Crystals of space group Cm that contain nitrogen: calculated density and mean nearest-neighbour distance

The following table gives density and mean nearest-neighbour distance for 10 crystals of space group Cm that contain nitrogen. The values were obtained with PBEsol, as implemented in CP2K. Mean atomic masses are obtained from the chemical formula, not from the calculations.

```
crystal      density (g/cm³)  mean nearest-neighbour distance (Å)  mean atomic mass (u)
YInB2N4                 4.75                               1.6859                  35.2
Ga2B3As2N3              5.44                               1.7465                  36.4
Y3Sc2AlN6               5.16                               2.2201                  39.0
Y3Sc2GaN6               5.56                               2.2322                  42.5
Y3Sc2InN6               5.85                               2.2952                  46.3
TaNb4VC2N4              9.00                               2.1906                  57.0
Ga2AsN                  5.65                               2.1328                  57.1
In2AsN                  6.14                               2.3340                  79.6
GaInSbN                 6.76                               2.0637                  80.1
In6Sb2As2PN             5.66                               2.5070                  93.9
```

As a tendency, the density is higher for the crystals with a higher mean atomic mass. The tendency fails for In6Sb2As2PN and TaNb4VC2N4. Although In6Sb2As2PN has the higher mean atomic mass, 93.9 u against 57.0 u, its density of 5.66 g/cm³ is lower than the 9.00 g/cm³ of TaNb4VC2N4. Density is mean atomic mass over volume per atom, so the larger volume per atom of In6Sb2As2PN (27.54 Å³, against 10.51 Å³ for TaNb4VC2N4) makes it the less dense crystal even though its atoms are heavier. The same holds for Ga2AsN relative to Y3Sc2InN6: the mean atomic mass is higher for Ga2AsN (57.1 u vs. 46.3 u), whereas the density is lower (5.65 g/cm³ vs. 5.85 g/cm³). Despite heavier atoms, Ga2AsN is less dense than Y3Sc2InN6. The reason is the larger volume per atom in Ga2AsN: 16.77 Å³, against 13.15 Å³. The mean atomic mass hardly distinguishes TaNb4VC2N4 from Ga2AsN, at 57.0 u and 57.1 u. The density, at 9.00 g/cm³ and 5.65 g/cm³, does. The density ranges from 4.75 g/cm³ for YInB2N4 to 9.00 g/cm³ for TaNb4VC2N4. Of the crystals in the table, 4 contain yttrium. Their mean density is 5.33 g/cm³, while the others average 6.44 g/cm³.